**Computed work function, surface energy and density of states near the Fermi level of films with (110) faces**

The table below lists the work function, surface energy and density of states near the Fermi level of 10 films with (110) faces, all calculated with PBE in Quantum ESPRESSO.

\begin{tabular}{lrrrrr}
\hline
crystal & crystal structure & film & work function (eV) & surface energy (J/m²) & DOS within 0.2 eV of the Fermi level (states/eV per atom) \\
\hline
NaTl(110) & CsCl type & 13.6 Å & 3.02 & 0.32 & 0.6 \\
Mo5As4(110) & I4/m & 13.7 Å & 4.14 & 0.95 & 0.6 \\
Co(110) & fcc & 3.7 Å & 4.35 & 2.50 & 1.5 \\
WSiGe(110) & I4mm & 7.0 Å & 4.36 & 1.91 & 0.7 \\
Mo(110) & bcc & 4.5 Å & 4.37 & 2.73 & 1.1 \\
Al3Rh(110) & P4/mmm & 6.1 Å & 4.50 & 1.45 & 0.7 \\
TaW(110) & CsCl type & 4.6 Å & 4.62 & 2.88 & 1.3 \\
RuSi(110) & CsCl type & 10.4 Å & 4.89 & 1.62 & 0.4 \\
RhRe(110) & P4/mmm & 5.7 Å & 4.93 & 3.26 & 1.6 \\
NiPtSi(110) & I-4m2 & 7.8 Å & 4.99 & 1.48 & 0.5 \\
\hline
\end{tabular}

The density of states near the Fermi level is highest for RhRe(110) and lowest for RuSi(110), at 1.6 states/eV per atom and 0.4 states/eV per atom respectively. On the whole, crystals with a higher density of states near the Fermi level also have a higher surface energy, though the trend is not strict. One exception is NaTl(110) against RuSi(110): NaTl(110) has the higher density of states near the Fermi level (0.6 states/eV per atom against 0.4 states/eV per atom), yet its surface energy is lower, at 0.32 J/m² compared with 1.62 J/m². Averaged over the 3 entries that contain silicon, the density of states near the Fermi level comes to 0.5 states/eV per atom, against 1.1 states/eV per atom for the remaining crystals.